For 18 crystals of space group R3m, we collect here the Young's modulus and transverse speed of sound as obtained from PBE calculations carried out in the unnamed plane-wave code.

```json
[
  {"crystal": "AlIn3As2P2", "Young's modulus (GPa)": 79.0, "transverse speed of sound (km/s)": 2.6},
  {"crystal": "Ga5As2P3", "Young's modulus (GPa)": 114.7, "transverse speed of sound (km/s)": 3.2},
  {"crystal": "GaInP2", "Young's modulus (GPa)": 96.3, "transverse speed of sound (km/s)": 3.0},
  {"crystal": "Mg4TeSe3", "Young's modulus (GPa)": 40.3, "transverse speed of sound (km/s)": 2.1},
  {"crystal": "ZnBe3Te2S2", "Young's modulus (GPa)": 101.8, "transverse speed of sound (km/s)": 3.1},
  {"crystal": "Bi5Sb3", "Young's modulus (GPa)": 41.4, "transverse speed of sound (km/s)": 1.4},
  {"crystal": "GaInO3", "Young's modulus (GPa)": 186.4, "transverse speed of sound (km/s)": 3.3},
  {"crystal": "Si9Ge5", "Young's modulus (GPa)": 138.6, "transverse speed of sound (km/s)": 4.1},
  {"crystal": "MgHgTeSe", "Young's modulus (GPa)": 36.6, "transverse speed of sound (km/s)": 1.6},
  {"crystal": "Sn4Se3S5", "Young's modulus (GPa)": 55.4, "transverse speed of sound (km/s)": 2.2},
  {"crystal": "MgGa2O4", "Young's modulus (GPa)": 201.8, "transverse speed of sound (km/s)": 3.9},
  {"crystal": "Ga2AsP", "Young's modulus (GPa)": 112.0, "transverse speed of sound (km/s)": 3.2},
  {"crystal": "GaAlSb2", "Young's modulus (GPa)": 72.2, "transverse speed of sound (km/s)": 2.5},
  {"crystal": "ZnCdTe2", "Young's modulus (GPa)": 43.9, "transverse speed of sound (km/s)": 1.7},
  {"crystal": "Mg3ZnSe3S", "Young's modulus (GPa)": 50.3, "transverse speed of sound (km/s)": 2.4},
  {"crystal": "In3BAs2P2", "Young's modulus (GPa)": 71.9, "transverse speed of sound (km/s)": 2.4},
  {"crystal": "GaIn3As2P2", "Young's modulus (GPa)": 77.8, "transverse speed of sound (km/s)": 2.5},
  {"crystal": "Sn4SeS7", "Young's modulus (GPa)": 59.1, "transverse speed of sound (km/s)": 2.4}
]
```

On the whole, the Young's modulus is higher where the transverse speed of sound is higher, although the trend is not strict. Not every pair follows this pattern. Although Mg4TeSe3 has a higher transverse speed of sound than Bi5Sb3, 2.1 km/s versus 1.4 km/s, its Young's modulus of 40.3 GPa is lower than that of Bi5Sb3, which is 41.4 GPa.